Table of minimum direct gap, electron affinity and ionisation energy for films with (11-20) faces that contain sulfur

The table below gives minimum direct gap, electron affinity and ionisation energy for 9 films with (11-20) faces that contain sulfur, all calculated with WC using GPAW. All structures come from an earlier relaxation with PBE.

| crystal | crystal structure | film | minimum direct gap (eV) | electron affinity (eV) | ionisation energy (eV) |
|---|---|---|---|---|---|
| KBiS2(11-20) | R-3m | 8.3 Å | 1.99 | 2.471 | 4.425 |
| SnPb2SeS2(11-20) | P3m1 | 6.4 Å | 0.80 | 3.769 | 4.347 |
| In2CS(11-20) | R3m | 9.6 Å | 0.22 | 4.459 | 4.680 |
| Zn2SeS(11-20) | R3m | 4.0 Å | 2.83 | 3.208 | 6.034 |
| GaAuTeS(11-20) | R3m | 8.5 Å | 1.11 | 4.216 | 5.324 |
| Pb2TeS(11-20) | R-3m | 8.9 Å | 1.23 | 3.635 | 4.805 |
| Cd2HgSeS2(11-20) | P3m1 | 6.4 Å | 1.29 | 4.455 | 5.742 |
| Cd2SeS(11-20) | R3m | 6.4 Å | 1.54 | 4.253 | 5.794 |
| ZnS(11-20) | wurtzite | 3.8 Å | 3.29 | 3.101 | 6.390 |

The highest ionisation energy in the table belongs to ZnS(11-20) (6.390 eV), the lowest to SnPb2SeS2(11-20) (4.347 eV). On the whole, minimum direct gap rises with ionisation energy in this table, with some exceptions. One exception is GaAuTeS(11-20): its ionisation energy is higher than that of KBiS2(11-20) (5.324 eV against 4.425 eV), yet its minimum direct gap is smaller (1.11 eV against 1.99 eV).